# Volume per atom and density of crystals that contain hafnium: calculated values

The table lists the volume per atom and density of 10 crystals that contain hafnium, which I calculated with PBE in VASP. The mean atomic mass requires no calculation beyond the formula itself.

| crystal | volume per atom (Å³) | density (g/cm³) | mean atomic mass (u) |
|---|---|---|---|
| HfB5 (F-43m) | 8.73 | 7.37 | 38.8 |
| HfF5 (P-62m) | 9.91 | 7.64 | 45.6 |
| Hf2O3 (P1) | 13.56 | 9.92 | 81.0 |
| Hf2F3 (P-3m1) | 14.24 | 9.65 | 82.8 |
| Hf3WSi2 (P-4m2) | 18.01 | 11.92 | 129.2 |
| HfNbTe4 (P-3m1) | 24.40 | 8.87 | 130.3 |
| HfRu (CsCl type) | 17.07 | 13.60 | 139.8 |
| La3Hf (Fm-3m) | 32.11 | 7.70 | 148.8 |
| CsHf (CsCl type) | 36.21 | 7.14 | 155.7 |
| Hf8H (I-4m2) | 20.47 | 12.88 | 158.8 |

The volume per atom and the mean atomic mass tend to go together: a larger volume per atom mostly comes with a higher mean atomic mass. An exception to this tendency: La3Hf has a volume per atom of 32.11 Å³, above the 20.47 Å³ of Hf8H, but its mean atomic mass (148.8 u) is lower than that of Hf8H (158.8 u). Of all entries, CsHf shows the largest volume per atom, at 36.21 Å³, while the smallest volume per atom belongs to HfB5, at 8.73 Å³.